For 12 point defects in crystals that contain mercury, the outward shift of the neighbours and gap between filled and empty levels were calculated with r2SCAN, using the unnamed code, and are listed in the table.

| crystal | crystal structure | defect | mean outward shift of neighbours (Å) | gap between filled and empty levels (eV) |
|---|---|---|---|---|
| HgZnTe2 | P6_3mc | Zn-on-Hg antisite, cell of 32 atoms | -0.14 | 0.476 |
| ZnCd2Hg2S5 | Cm | Cd vacancy (site 1 of 2), cell of 49 atoms | -0.18 | 0.000 |
| Zn2Hg3Te4Se | R3m | Se-on-Hg antisite (site 2 of 3), cell of 30 atoms | 0.02 | 0.452 |
| ZnHg2Te3 | C2 | Zn-on-Te antisite (2-fold site), cell of 24 atoms | -0.02 | 0.694 |
| MgZn3Hg2S6 | Cm | S vacancy (site 5 of 6), cell of 23 atoms | -0.16 | 1.548 |
| Cd3Hg3Te5S | Cm | Te vacancy (site 3 of 5), cell of 35 atoms | -0.19 | 0.654 |
| Cd2Hg2Te3Se | R3m | Te-on-Hg antisite (next to 3 Se and 1 Te), cell of 32 atoms | 0.09 | 0.159 |
| AgHgAsS3 | Cc | Ag vacancy, cell of 35 atoms | 0.13 | 0.174 |
| Cd3Hg2S5 | R3m | S-on-Hg antisite (site 2 of 2), cell of 30 atoms | -0.03 | 0.747 |
| CdHg2Te2Se | P3m1 | Se-on-Te antisite (next to 1 Cd and 3 Hg), cell of 24 atoms | -0.12 | 0.000 |
| CuAgHgGeTe4 | I-4 | Ge-on-Ag antisite, cell of 32 atoms | 0.11 | 0.000 |
| CuAgHgSnTe4 | I-4 | Hg vacancy, cell of 31 atoms | -0.23 | 0.000 |

Taking only the 3 crystals that contain silver, the gap between filled and empty levels averages 0.058 eV. The remaining crystals average 0.526 eV. Knowing the gap between filled and empty levels of a crystal here says little about its outward shift of the neighbours.